Crystals that contain copper compared by bulk modulus and elastic constant C11

For 18 crystals that contain copper, bulk modulus and elastic constant C11 were computed using SevenNet-0 in SevenNet, and the results are collected below.

```
crystal      structure  bulk modulus (GPa)  C11 (GPa)
Na5CuSb2          R-3m                20.3         33
ScCuS2            R-3m                62.2         78
Cu7HgTe2S6        P3m1                72.0         80
Cu5Pb2O6         P-31m                95.9        107
MnAl4Cu           I422                83.8        108
ZnCu         CsCl type               116.1        118
ZnCuSi           P-62m               113.1        131
BaCuO3        P6_3/mmc                79.4        143
Mg2ZnCuO4        P-6m2               131.9        154
CoCu6Ag         P4/mmm               126.3        156
GaInCu2O4        P-3m1               138.0        166
Al4Ni3Cu        P4/mmm               140.6        174
Be4CdCu          F-43m               135.8        187
NiCu3       Cu3Au type               151.4        189
Fe2Co3Cu3        P-4m2               169.9        212
Al2CuPtRu2        P4mm               228.8        248
Co2Cu4PtRu        P4mm               168.2        264
NiCu3PtIr         P3m1               182.3        286
```

In general, bulk modulus and elastic constant C11 go up together here, with a few departures. Cu5Pb2O6 and BaCuO3 go against this: Cu5Pb2O6 has the higher bulk modulus (95.9 GPa against 79.4 GPa), yet its elastic constant C11 is lower, 107 GPa against 143 GPa. Averaged over the 3 crystals that contain platinum, the bulk modulus is 193.1 GPa, against 109.1 GPa for the rest.